Calculated density, band gap and volume per atom of crystals with the zinc-blende structure

The following table holds the density, band gap and volume per atom of 17 crystals with the zinc-blende structure. The values come from calculations in VASP with rSCAN. The column of mean atomic mass is derived from the formula alone.

```
crystal  mean atomic mass (u)  density (g/cm³)  band gap (eV)  volume per atom (Å³)
CdTe                      120              5.6          1.097                35.378
NiSb                       90              6.6          0.000                22.596
InP                        73              4.7          1.025                25.655
BP                         21              3.0          1.445                11.589
ZnTe                       96              5.6          1.739                28.647
TiGe                       60              4.1          0.416                24.701
BeSe                       44              4.3          3.092                17.136
BeTe                       68              5.0          2.336                22.625
HgSe                      140              7.8          0.000                29.732
PdTe                      117              7.2          0.000                26.979
InBi                      162              6.9          0.000                38.754
HgTe                      164              7.6          0.000                35.696
MgTe                       76              3.7          3.012                33.739
HgS                       116              7.4          0.000                26.149
GeSn                       96              5.5          0.000                28.870
InSb                      118              5.6          0.000                35.307
AlAs                       51              3.7          1.786                22.846
```

In most cases, a larger volume per atom goes with a higher mean atomic mass. MgTe and PdTe depart from this tendency. The volume per atom of MgTe is larger (33.739 Å³ against 26.979 Å³), but its mean atomic mass is lower (76 u against 117 u).

TiGe and NiSb form another exception. Of the two, TiGe has the larger volume per atom, 24.701 Å³ against 22.596 Å³, but its mean atomic mass of 60 u is lower than the 90 u of NiSb. Along HgS 26.149 Å³, HgSe 29.732 Å³, HgTe 35.696 Å³, only one element changes, each time to the next heavier member of its group, and the volume per atom grows with every step. InBi shows the largest volume per atom in the table, 38.754 Å³. The smallest volume per atom, 11.589 Å³, belongs to BP. The 3 crystals that contain indium have a mean volume per atom of 33.239 Å³, the others a mean of 26.192 Å³.